**Results: change in volume per atom and distance to the site's neighbours of iodine-doped crystals**

Calculated values of change in volume per atom and distance to the site's neighbours are given for 10 iodine-doped crystals. All calculations were carried out in VASP at the PBE+D3(BJ) level.

| crystal | crystal structure | defect | change in volume (%) | mean distance to neighbours (Å) |
|---|---|---|---|---|
| Nb2W2Te3Se5 | P3m1 | I-doped, cell of 36 atoms | −0.326 | 2.763 |
| GaInTeSe | P-6m2 | I-doped, cell of 32 atoms | 0.606 | 2.968 |
| IrRuBr6 | P-31m | I-doped, cell of 24 atoms | 1.388 | 2.648 |
| IrTe2 | CdI2 type | I-doped, cell of 27 atoms | 0.514 | 2.694 |
| La4Te3S3 | R3m | I-doped, cell of 30 atoms | −0.601 | 3.218 |
| TiMoSe2S2 | P3m1 | I-doped, cell of 36 atoms | 1.145 | 2.769 |
| TaWSe2S2 | P3m1 | I-doped, cell of 24 atoms | 0.139 | 2.746 |
| Zr2TeS3 | P3m1 | I-doped, +3% biaxial strain in the (0001) plane, cell of 24 atoms | 4.184 | 3.039 |
| InSbTe2Se | R3m | I-doped, cell of 35 atoms | 0.335 | 3.274 |
| In2TeSe | R3m | I-doped, cell of 28 atoms | 1.890 | 3.043 |

When the change in volume per atom is compared with the distance to the site's neighbours across the table, no systematic trend emerges. A mean distance to the site's neighbours of 3.000 Å is obtained for the 7 crystals that contain tellurium, compared with 2.721 Å for the others. For I-doped Zr2TeS3 and I-doped In2TeSe, the distances to the site's neighbours agree closely (3.039 Å and 3.043 Å), while the change in volume per atom is 4.184 % for the first and 1.890 % for the second. Of the crystals listed, I-doped InSbTe2Se has the largest distance to the site's neighbours, 3.274 Å, and I-doped IrRuBr6 has the smallest distance to the site's neighbours, 2.648 Å.